### Computed values of distance to the site's neighbours and density of states near the Fermi level for point defects in crystals that contain aluminium

My calculations with PBE in GPAW gave the distance to the site's neighbours and density of states near the Fermi level of the 12 point defects in crystals that contain aluminium shown in the table.

```
crystal      crystal structure                                             defect  mean distance to neighbours (Å)  DOS within 0.4 eV of the Fermi level (states/eV per atom)
AlGa3Sb3As                P3m1                                           8.33% Se                           2.6613                                                      0.117
Al3Ni                     Pnma                                           8.33% Ga                           2.7480                                                      0.284
Ti3Ta3Al2C4              P-3m1                                             25% Ga                           2.9738                                                      0.294
BaAl4                   I4/mmm                                              5% Si                           2.6498                                                      0.296
Na2Al2SiGe                P4mm                         Zr-doped, cell of 24 atoms                           3.2669                                                      0.319
Ti3AlC2               P6_3/mmc                                            8.33% B                           2.1869                                                      0.346
Al2CuRh                 P4/mmm                                           12.5% Fe                           2.5388                                                      0.357
AlNi2As                 Pmn2_1    25% Zn, −0.8% biaxial strain in the (001) plane                           2.5659                                                      0.378
AlInSbAs                   R3m                                             25% Se                           2.8463                                                      0.419
ScAl3                   P4/mmm  16.7% Ge, −1.5% biaxial strain in the (001) plane                           2.8985                                                      0.422
AlMo3                    Pm-3n                         Ga-doped, cell of 32 atoms                           2.7782                                                      0.456
Ti2AlGa                   Pmmm                                           12.5% Cd                           2.8871                                                      0.832
```

The density of states near the Fermi level and the distance to the site's neighbours do not seem to be related in any clear way here.